# Computed transverse speed of sound, Poisson's ratio, bulk modulus and shear modulus of crystals that contain niobium

Using the unnamed code and r2SCAN, the transverse speed of sound, Poisson's ratio, bulk modulus and shear modulus were calculated for 10 crystals that contain niobium. The results are tabulated below.

| crystal | structure | transverse speed of sound (km/s) | Poisson's ratio | bulk modulus (GPa) | shear modulus (GPa) |
|---|---|---|---|---|---|
| TaNbC2 | P-6m2 | 3.307 | 0.3229 | 292 | 117 |
| NbO2 | C2/m | 3.410 | 0.3533 | 183 | 59 |
| NbV5CoRh | Pmm2 | 3.693 | 0.2935 | 223 | 107 |
| LaNbSi2O8 | I-4m2 | 3.732 | 0.3394 | 188 | 68 |
| ZrHf2NbN4 | I-4m2 | 3.822 | 0.2657 | 283 | 157 |
| NbO2 | I4_1/a | 3.943 | 0.3297 | 238 | 91 |
| Ta5Nb3N8 | Amm2 | 4.234 | 0.2328 | 349 | 227 |
| TaNbN2 | P-3m1 | 4.361 | 0.2336 | 346 | 224 |
| NbAl10W | P312 | 4.447 | 0.2005 | 129 | 96 |
| TiNbB4 | P6/mmm | 6.590 | 0.1547 | 278 | 250 |

The transverse speeds of sound and Poisson's ratios broadly run against each other: where the transverse speed of sound is higher, the Poisson's ratio is mostly lower. A case that does not fit is the comparison of LaNbSi2O8 (transverse speed of sound 3.732 km/s, Poisson's ratio 0.3394) with TaNbC2 (transverse speed of sound 3.307 km/s, Poisson's ratio 0.3229), where the higher transverse speed of sound is accompanied by a higher Poisson's ratio. The highest transverse speed of sound in the table belongs to TiNbB4 (6.590 km/s), and the lowest to TaNbC2 (3.307 km/s).